A table of lattice parameter b and lattice parameter a for crystals of space group Amm2 that contain fluorine

We calculated the lattice parameter b and lattice parameter a of 8 crystals of space group Amm2 that contain fluorine with SevenNet-0 in SevenNet and list the results below.

<table>
<tr><th>crystal</th><th>b (Å)</th><th>a (Å)</th></tr>
<tr><td>NbSe2F</td><td>10.00</td><td>4.1554</td></tr>
<tr><td>NbS2F</td><td>9.49</td><td>4.1814</td></tr>
<tr><td>BaPb3HF7</td><td>8.43</td><td>4.3166</td></tr>
<tr><td>BaSr3HF7</td><td>8.42</td><td>4.2146</td></tr>
<tr><td>Sr3ZnHF7</td><td>8.18</td><td>3.9354</td></tr>
<tr><td>Sr3MgHF7</td><td>7.79</td><td>4.1165</td></tr>
<tr><td>NbO2F</td><td>7.78</td><td>3.9839</td></tr>
<tr><td>Mg3CdH6F2</td><td>6.67</td><td>6.0397</td></tr>
</table>

Among these crystals, the lattice parameter a is largest for Mg3CdH6F2 (6.0397 Å) and smallest for Sr3ZnHF7 (3.9354 Å). Across the table, the lattice parameter b varies without evident dependence on the lattice parameter a. The lattice parameter a shows no steady trend down the group in NbO2F 3.9839 Å, NbS2F 4.1814 Å, NbSe2F 4.1554 Å. With a lattice parameter a of 4.1554 Å, NbSe2F nearly matches Sr3MgHF7 at 4.1165 Å, yet the lattice parameter b differs markedly, 10.00 Å against 7.79 Å.